**Change in volume per atom, substitution energy and distance to the site's neighbours for lead-doped crystals**

The table lists the change in volume per atom, substitution energy and distance to the site's neighbours of 14 lead-doped crystals, calculated with MACE-MPA-0+D3(BJ) in MACE 0.3.16.

```
crystal     crystal structure                                                              defect  change in volume (%)  substitution energy (eV)  mean distance to neighbours (Å)
Sb2S3                    C2/m                                          Pb-doped, cell of 30 atoms                 -1.47                     -0.20                           2.7702
GaIn3Se3S                P3m1  Pb-doped, +3% biaxial strain in the (0001) plane, cell of 32 atoms                  0.14                      0.94                           2.7913
ScGaBi2O6                  R3                                          Pb-doped, cell of 40 atoms                  0.17                      0.75                           2.5612
BiSbTe2                  P3m1                                          Pb-doped, cell of 36 atoms                  0.51                      0.22                           3.0331
Sb2TeSeS                 P2/m                                          Pb-doped, cell of 40 atoms                  0.76                     -0.54                           3.0869
Al2In3As5                 R3m                                          Pb-doped, cell of 40 atoms                  0.77                      1.09                           2.7174
InSb                 wurtzite                                          Pb-doped, cell of 36 atoms                  0.82                      0.73                           2.9386
Sb2TeSe2                  R3m                                          Pb-doped, cell of 35 atoms                  0.96                     -0.49                           3.0224
In3AgP2Se2              P-4m2                                          Pb-doped, cell of 32 atoms                  1.01                      1.33                           2.6788
GaTe                    P-6m2                                          Pb-doped, cell of 32 atoms                  1.57                      0.93                           2.8198
Y2Sc3In2N7               Imm2                                          Pb-doped, cell of 28 atoms                  2.26                      1.65                           2.4575
AlAgS2                  I-42d                                          Pb-doped, cell of 32 atoms                  3.29                      2.83                           2.6642
AlGa3O6                    R3                                          Pb-doped, cell of 40 atoms                  4.44                      7.05                           2.1740
AlInCdO4                  R3m                                          Pb-doped, cell of 28 atoms                  5.05                      5.53                           2.1759
```

- The largest change in volume per atom in the table belongs to Pb-doped AlInCdO4 (5.05 %), the smallest to Pb-doped Sb2S3 (-1.47 %).
- There is a general tendency for the change in volume per atom to be larger in crystals where the substitution energy is higher.
- An exception appears with Pb-doped GaIn3Se3S, whose substitution energy of 0.94 eV exceeds that of Pb-doped Sb2TeSe2 (-0.49 eV). Its change in volume per atom, 0.14 %, is nevertheless smaller than that of Pb-doped Sb2TeSe2, 0.96 %.
- The mean change in volume per atom is 3.39 % for the 4 crystals that contain aluminium and 0.67 % for all others.

All defects are treated as neutral. Defect energies refer to exchange of atoms with the pure elements.